For 19 crystals of space group Cm, mean nearest-neighbour distance, formation energy and minimum direct gap were calculated with GPAW 26.7.0 at the r2SCAN level, and the results are collected below. The column of mean atomic masses follows from each formula and needs no calculation.

| crystal | mean nearest-neighbour distance (Å) | formation energy (eV/atom) | minimum direct gap (eV) | mean atomic mass (u) |
|---|---|---|---|---|
| Mg4TeSeS2 | 2.52 | −1.432 | 2.61 | 46 |
| Al2AsP | 2.40 | −0.688 | 2.18 | 40 |
| CsGeBr2Cl | 2.74 | −1.422 | 1.57 | 80 |
| HgPb3Se2S2 | 2.74 | −0.458 | 1.31 | 131 |
| Al3In2SbAs4 | 2.52 | −0.461 | 0.78 | 73 |
| Ge2Bi2Te4S | 2.73 | −0.098 | 0.69 | 123 |
| CdCu2SiTe3Se | 2.49 | −0.289 | 0.66 | 91 |
| AlGa2Sb3 | 2.65 | −0.254 | 0.66 | 89 |
| AlGaIn4As6 | 2.56 | −0.430 | 0.46 | 84 |
| Ge2Bi2Te5 | 2.84 | −0.099 | 0.44 | 133 |
| Ge4Sn3Te6Se | 2.84 | −0.143 | 0.44 | 107 |
| Ge2Sb2Te3S2 | 2.60 | −0.068 | 0.42 | 93 |
| ScAl2B5As8 | 2.18 | −0.051 | 0.41 | 47 |
| Sn2Sb2Te3S2 | 2.75 | −0.184 | 0.38 | 103 |
| AlGaIn8As10 | 2.57 | −0.418 | 0.34 | 88 |
| Ga4SbAs3 | 2.48 | −0.365 | 0.22 | 78 |
| SiSn | 2.49 | 0.126 | 0.18 | 73 |
| AlInTlAs3 | 2.53 | −0.323 | 0.17 | 95 |
| Ge3Sn2Se4S | 2.59 | −0.247 | 0.16 | 80 |

Looking across the table, mean atomic mass and mean nearest-neighbour distance tend to rise together, although the trend is not strict. Against this trend, AlInTlAs3 has a higher mean atomic mass than CsGeBr2Cl (95 u and 80 u), but its mean nearest-neighbour distance of 2.53 Å is smaller than the 2.74 Å of CsGeBr2Cl.